**Data on films with (010) faces: density of states near the Fermi level and work function**

This table collects calculated density of states near the Fermi level and work function for 13 films with (010) faces, obtained with r2SCAN+rVV10 as implemented in VASP. All calculations use structures relaxed beforehand with PBEsol.

| crystal | crystal structure | film | DOS within 0.2 eV of the Fermi level (states/eV per atom) | work function (eV) |
|---|---|---|---|---|
| TiW(010) | Cmmm | 4.5 Å | 1.587 | 4.830 |
| AgW3(010) | Cmmm | 6.6 Å | 0.822 | 4.857 |
| HfTiGe2(010) | Amm2 | 5.7 Å | 0.800 | 4.162 |
| TiSi(010) | – | 8 Å, Ti at the surface | 0.731 | 3.637 |
| HfTiN(010) | Cmmm | 14.9 Å | 0.699 | 3.679 |
| TiAl5AgW2(010) | Fmm2 | 20.2 Å | 0.639 | 4.523 |
| VWSi4(010) | Cmmm | 11.7 Å | 0.540 | 4.490 |
| TiGe2(010) | Fddd | 6.4 Å | 0.455 | 4.711 |
| NbAl(010) | Cmmm | 19.3 Å | 0.428 | 4.220 |
| ZrHf2Ti2N5(010) | Imm2 | 6.6 Å | 0.392 | 2.258 |
| Ta2VC3(010) | C2/c | 9.3 Å | 0.384 | 4.249 |
| WMoSi4(010) | Cmmm | 11.7 Å | 0.283 | 4.645 |
| WMo3Si8(010) | Immm | 11.7 Å | 0.259 | 4.650 |

Between density of states near the Fermi level and work function, the table shows no evident trend. A mean density of states near the Fermi level of 0.758 states/eV per atom holds for the 7 crystals that contain titanium, against 0.453 states/eV per atom for all others. Of all entries, TiW(010) has the highest density of states near the Fermi level (1.587 states/eV per atom) and WMo3Si8(010) the lowest (0.259 states/eV per atom).